Debye temperature and elastic constant C12 for a set of crystals of space group R3m

For 13 crystals of space group R3m, the Debye temperature and elastic constant C12 were calculated with SevenNet-l3i5. The calculations were run in SevenNet 0.13.0, and the results are collected in the table below.

\begin{tabular}{lrr}
\hline
crystal & elastic Debye temperature (K) & C12 (GPa) \\
\hline
Al2NiCu2 & 391.4 & 144.25 \\
TiWN & 333.7 & 194.83 \\
TiBiO3 & 316.0 & 80.10 \\
Cs2TiI3Br3 & 82.0 & 5.14 \\
Al2GaInSb4 & 191.1 & 27.77 \\
HfTaSiC & 358.6 & 96.63 \\
GaIn3Sb2P2 & 206.0 & 30.55 \\
Sc2Zn3O6 & 476.5 & 132.54 \\
HgGeSnO & 147.9 & 32.46 \\
Hf4CrCN4 & 360.4 & 214.99 \\
Zn7Se5S2 & 260.7 & 46.38 \\
MgScGaO4 & 573.0 & 120.13 \\
HfWSiC & 316.9 & 113.19 \\
\hline
\end{tabular}

Where the elastic constant C12 is higher, the Debye temperature is mostly higher too. TiWN and MgScGaO4 run against this tendency. TiWN has the higher elastic constant C12 (194.83 GPa against 120.13 GPa), yet its Debye temperature is lower (333.7 K against 573.0 K).

The elastic constant C12 ranges from 5.14 GPa for Cs2TiI3Br3 to 214.99 GPa for Hf4CrCN4. Averaged over the 3 crystals that contain hafnium, the elastic constant C12 is 141.60 GPa. The remaining crystals average 81.42 GPa.